# Results for films with (100) faces: mean nearest-neighbour distance and surface energy

Below are the mean nearest-neighbour distance and surface energy of 14 films with (100) faces. All values were calculated with r2SCAN using the unnamed plane-wave code.

```
crystal        crystal structure    film  mean nearest-neighbour distance (Å)  surface energy (J/m²)
CdSn4Se5(100)               I4/m   4.7 Å                                 2.70                  0.319
Ga5AsP3N(100)               Imm2   7.5 Å                                 2.22                  0.794
CuAuSn(100)               I4/mmm   8.2 Å                                 2.64                  0.865
GeSn2C(100)               Pmn2_1   7.8 Å                                 2.27                  0.919
CaNiGe(100)               P4/nmm   8.3 Å                                 2.50                  0.954
RhP2(100)                 P2_1/c  10.6 Å                                 2.22                  1.191
Al2Pt(100)                I4/mcm   9.1 Å                                 2.55                  1.497
FeSe2(100)                  Pnnm  21.2 Å                                 2.34                  1.728
ZrTi2O(100)                 Cmmm   9.3 Å                                 2.13                  1.935
Zr2N(100)                 rutile   5.4 Å                                 2.20                  2.399
HfNi2Si2(100)             I4/mmm   7.4 Å                                 2.34                  2.443
Al3NiRu(100)                I4mm   6.1 Å                                 2.43                  2.450
Rh2Ru5(100)                 C2/m  13.2 Å                                 2.60                  2.865
Nb2Mo3(100)                 C2/m   6.5 Å                                 2.62                  3.247
```

Mean nearest-neighbour distance shows no clear dependence on surface energy here. Of the crystals in the table, 3 contain tin. Their mean surface energy is 0.701 J/m², while the remaining ones average 1.955 J/m².